Computed formation energy, density of states near the Fermi level and volume per atom for crystals of space group P4/nmm

I calculated the formation energy, density of states near the Fermi level and volume per atom of 6 crystals of space group P4/nmm with HSE06 in the unnamed plane-wave code and list the results in the table below. The mean atomic mass in the table is not a result of the calculations but follows directly from each formula.

| crystal | formation energy (eV/atom) | DOS within 0.2 eV of the Fermi level (states/eV per atom) | mean atomic mass (u) | volume per atom (Å³) |
|---|---|---|---|---|
| NiPtGe | -0.5052 | 0.1 | 108.8 | 13.44 |
| TaPd | -0.5027 | 0.4 | 143.7 | 16.35 |
| Ti2Pd | -0.3669 | 0.7 | 67.4 | 16.26 |
| TaVSi | -0.2369 | 0.5 | 86.7 | 15.35 |
| TaVGe | -0.5296 | 0.4 | 101.5 | 15.08 |
| NiIrGe | -0.2125 | 0.6 | 107.8 | 13.00 |

I find the highest formation energy for NiIrGe and the lowest for TaVGe, at -0.2125 eV/atom and -0.5296 eV/atom respectively. Crystals with a higher density of states near the Fermi level tend to have a higher formation energy as well. An exception: Ti2Pd has a higher density of states near the Fermi level than TaVSi (0.7 states/eV per atom against 0.5 states/eV per atom), yet its formation energy of -0.3669 eV/atom is lower than the -0.2369 eV/atom of TaVSi.